**Calculated values of mean nearest-neighbour distance and lattice parameter b for crystals of space group C2 that contain germanium**

Calculations with HISS in the unnamed plane-wave code gave the mean nearest-neighbour distance and lattice parameter b of 7 crystals of space group C2 that contain germanium, which are listed in the table.

| crystal | mean nearest-neighbour distance (Å) | b (Å) |
|---|---|---|
| Hf6Ta2Si2GeC | 2.6198 | 9.0214 |
| ZrTiSi3Ge | 2.5966 | 8.5381 |
| TiTaSi3Ge | 2.5321 | 8.3766 |
| Cd2Ge2AsP3 | 2.3900 | 5.7613 |
| HfTiSi3Ge | 2.5853 | 8.4980 |
| TiNbSi3Ge | 2.5352 | 8.3752 |
| Cd2Ge2As3P | 2.4231 | 5.9059 |

Crystals with a larger mean nearest-neighbour distance mostly had a larger lattice parameter b as well. TiNbSi3Ge and TiTaSi3Ge went against this tendency. TiNbSi3Ge had the larger mean nearest-neighbour distance (2.5352 Å against 2.5321 Å), yet its lattice parameter b (8.3752 Å) was smaller than that of TiTaSi3Ge (8.3766 Å). The 4 crystals that contain titanium had a mean lattice parameter b of 8.4470 Å. The others had a mean of 6.8962 Å. The lattice parameter b was largest for Hf6Ta2Si2GeC, with 9.0214 Å, and smallest for Cd2Ge2AsP3, with 5.7613 Å. Not all of these crystals are necessarily obtainable in practice, and some are purely hypothetical. Calculations of this kind did not settle that question.